### Crystals of two elements and their minimum optical phonon frequency and density of states near the Fermi level

Below you'll find 13 crystals of two elements with their minimum optical phonon frequency and density of states near the Fermi level. These are calculated values. The method was PBEsol, run in GPAW 26.7.0. The mean atomic mass column comes straight from the formula, not from any calculation.

| crystal | structure | min. optical phonon at Γ (cm⁻¹) | DOS within 0.2 eV of the Fermi level (states/eV per atom) | mean atomic mass (u) |
|---|---|---|---|---|
| Ge7C | P-43m | 79.82 | 0.098 | 65 |
| ScB2 | P6/mmm | 429.51 | 0.306 | 22 |
| Al2Pd | antifluorite | 242.93 | 0.384 | 53 |
| WB2 | P6/mmm | 218.85 | 0.454 | 68 |
| ZrSi | Cmmm | 111.12 | 0.460 | 60 |
| WS2 | P4_2/mnm | -59.04 | 0.528 | 83 |
| LaAl2 | cubic Laves | 106.40 | 0.630 | 64 |
| CuIr | P3m1 | 83.55 | 0.819 | 128 |
| ZrHf | WC type | 80.70 | 0.908 | 135 |
| AlIr3 | Cu3Au type | 100.11 | 1.019 | 151 |
| Nb3Pt | Pm-3n | 67.93 | 1.215 | 118 |
| Ir3Pb | Cu3Au type | 70.34 | 1.315 | 196 |
| Sc3Zn | Cu3Au type | 134.58 | 1.365 | 50 |

- Crystals with a higher mean atomic mass mostly have a lower minimum optical phonon frequency. It is a tendency, not a strict rule.
- AlIr3 and WS2 go against this. AlIr3 has the higher mean atomic mass, 151 u against 83 u. Yet its minimum optical phonon frequency is higher, 100.11 cm⁻¹ against -59.04 cm⁻¹.
- For minimum optical phonon frequency, ScB2 is at the top with 429.51 cm⁻¹. WS2 is at the bottom with -59.04 cm⁻¹.

The phonon frequencies are listed in the table. Imaginary frequencies appear there with a negative sign. A structure with such a frequency is not stable in this form.